# Bulk modulus, formation energy, volume per atom and Poisson's ratio for a set of crystals that contain silicon

The bulk modulus, formation energy, volume per atom and Poisson's ratio listed here for 20 crystals that contain silicon are calculated values (LDA, CP2K 2026.2).

| crystal | structure | bulk modulus (GPa) | formation energy (eV/atom) | volume per atom (Å³) | Poisson's ratio |
|---|---|---|---|---|---|
| SiC | rock salt | 270.51 | 0.463 | 7.98 | 0.17 |
| SiGe | NiAs type | 85.77 | 0.346 | 17.21 | 0.33 |
| Si4GeSnC2 | I-4 | 128.42 | 0.243 | 15.33 | 0.21 |
| Si3Sn | P3m1 | 78.00 | 0.134 | 22.56 | 0.24 |
| Si3Sn5 | P-43m | 59.84 | 0.128 | 27.51 | 0.24 |
| Si3GeSn2 | Imm2 | 71.11 | 0.114 | 23.86 | 0.24 |
| Si5Sn | P3m1 | 83.34 | 0.098 | 21.54 | 0.24 |
| Si4Ge6SnPb | Pmm2 | 72.44 | 0.081 | 22.77 | 0.22 |
| Si3Ge5Sn2 | Imm2 | 72.22 | 0.055 | 22.96 | 0.21 |
| SiGe | P-6m2 | 85.68 | 0.028 | 20.58 | 0.21 |
| Si3Ge | P2/m | 91.44 | 0.010 | 20.07 | 0.22 |
| Cu2HgSiTe4 | Ama2 | 59.33 | -0.046 | 27.11 | 0.33 |
| Cu2HgSiTe4 | Aem2 | 59.37 | -0.052 | 27.09 | 0.32 |
| CdSiAs2 | I-42d | 71.07 | -0.097 | 23.22 | 0.29 |
| SiC | wurtzite | 229.46 | -0.251 | 10.08 | 0.16 |
| SiC | zinc blende | 228.85 | -0.256 | 10.07 | 0.16 |
| VCo2Si2 | I4/mmm | 213.63 | -0.356 | 11.73 | 0.33 |
| CaScSiH | P-6m2 | 64.30 | -0.531 | 17.89 | 0.30 |
| ZrSi | Pnma | 158.57 | -1.019 | 16.92 | 0.23 |
| Mg2TiSiO6 | R3 | 193.20 | -3.103 | 9.31 | 0.27 |

The bulk modulus ranges from 59.33 GPa for Cu2HgSiTe4 (Ama2) to 270.51 GPa for SiC (rock salt). Crystals with a larger volume per atom tend to have a lower bulk modulus. Not every pair fits. Although the volume per atom of Si3Sn is larger than that of CaScSiH (22.56 Å³, 17.89 Å³), its bulk modulus, 78.00 GPa, is higher than the 64.30 GPa of CaScSiH. A further exception is SiC (wurtzite) compared with Mg2TiSiO6. The volume per atom of SiC (wurtzite) (10.08 Å³) is larger than that of Mg2TiSiO6 (9.31 Å³), but its bulk modulus (229.46 GPa) is higher than that of Mg2TiSiO6 (193.20 GPa). The 4 crystals that contain carbon have a mean bulk modulus of 214.31 GPa, the others one of 94.96 GPa.